The table below lists the distance to the site's neighbours, change in volume per atom and density of states near the Fermi level of 6 point defects in crystals that contain barium, all calculated with PBE in SIESTA 5.4.2.

```
crystal    crystal structure    defect  mean distance to neighbours (Å)  change in volume (%)  DOS within 0.4 eV of the Fermi level (states/eV per atom)
Ba2NbFeO6             P4/mmm   8.33% N                            1.975                  -1.5                                                       0.19
BaAl2In2                Imm2    25% Si                            2.828                  -0.5                                                       0.34
BaSrNb2O6             P4/mmm   8.33% N                            1.998                   0.1                                                       0.23
BaMg4Si3              P4/mmm  8.33% Ge                            2.522                   0.4                                                       0.17
BaHfGe2Cl                 Cc    25% Sn                            2.900                   4.4                                                       0.41
Ba2ZrNbO6             P4/mmm  16.7% Cl                            2.601                  20.4                                                       0.37
```

Looking at distance to the site's neighbours alone, BaHfGe2Cl with 25% Sn leads with 2.900 Å, and Ba2NbFeO6 with 8.33% N trails with 1.975 Å. By and large, the larger the distance to the site's neighbours, the higher the density of states near the Fermi level.

Not every pair fits. With a distance to the site's neighbours of 2.828 Å, BaAl2In2 with 25% Si is ahead of Ba2ZrNbO6 with 16.7% Cl at 2.601 Å, but its density of states near the Fermi level of 0.34 states/eV per atom is lower than the 0.37 states/eV per atom of Ba2ZrNbO6 with 16.7% Cl. For distance to the site's neighbours, the 3 crystals that contain niobium average 2.191 Å, against 2.750 Å for the others.